### Crystals of three elements and their calculated degree of spin polarisation near the Fermi level and maximum atomic spin moment

The following table contains degree of spin polarisation near the Fermi level and maximum atomic spin moment for 11 crystals of three elements. The values were calculated with Quantum ESPRESSO 7.5 at the PBEsol level. The mean atomic mass given in the table is derived from the formula, not from the calculations.

```json
[
  {"crystal": "Fe2Pd3Pt3 (P4mm)", "degree of spin polarisation (%)": 39.8, "mean atomic mass (u)": 127.02, "max. spin moment of an atom (μB)": 3.3},
  {"crystal": "FeCoPt (Imm2)", "degree of spin polarisation (%)": 66.5, "mean atomic mass (u)": 103.29, "max. spin moment of an atom (μB)": 2.8},
  {"crystal": "FeCoPd2 (P2/m)", "degree of spin polarisation (%)": 70.5, "mean atomic mass (u)": 81.90, "max. spin moment of an atom (μB)": 3.0},
  {"crystal": "Li3VTe4 (Pm-3m)", "degree of spin polarisation (%)": 77.7, "mean atomic mass (u)": 72.77, "max. spin moment of an atom (μB)": 3.3},
  {"crystal": "CoNi2Pd (P2/m)", "degree of spin polarisation (%)": 78.0, "mean atomic mass (u)": 70.68, "max. spin moment of an atom (μB)": 1.9},
  {"crystal": "Fe2TeC (Pmc2_1)", "degree of spin polarisation (%)": 47.1, "mean atomic mass (u)": 62.83, "max. spin moment of an atom (μB)": 0.6},
  {"crystal": "Mn3Zn4Ni (Cmmm)", "degree of spin polarisation (%)": 46.2, "mean atomic mass (u)": 60.63, "max. spin moment of an atom (μB)": 2.9},
  {"crystal": "V2AlFe3 (P4/mmm)", "degree of spin polarisation (%)": 50.7, "mean atomic mass (u)": 49.40, "max. spin moment of an atom (μB)": 0.9},
  {"crystal": "BaFeO3 (P6_3/mmc)", "degree of spin polarisation (%)": 100.0, "mean atomic mass (u)": 48.23, "max. spin moment of an atom (μB)": 1.6},
  {"crystal": "Cu2OF2 (I4_1/amd)", "degree of spin polarisation (%)": 17.1, "mean atomic mass (u)": 36.22, "max. spin moment of an atom (μB)": 0.6},
  {"crystal": "MnFeB8 (P2/m)", "degree of spin polarisation (%)": 9.7, "mean atomic mass (u)": 19.73, "max. spin moment of an atom (μB)": 0.5}
]
```

Crystals with a larger maximum atomic spin moment tend to have a higher mean atomic mass as well. An exception is formed by BaFeO3 and Fe2TeC: the maximum atomic spin moment of BaFeO3 (1.6 μB) is larger than that of Fe2TeC (0.6 μB), yet its mean atomic mass (48.23 u) is lower than that of Fe2TeC (62.83 u). When the 3 crystals that contain palladium are taken separately, their mean maximum atomic spin moment is 2.7 μB, against 1.6 μB for all others.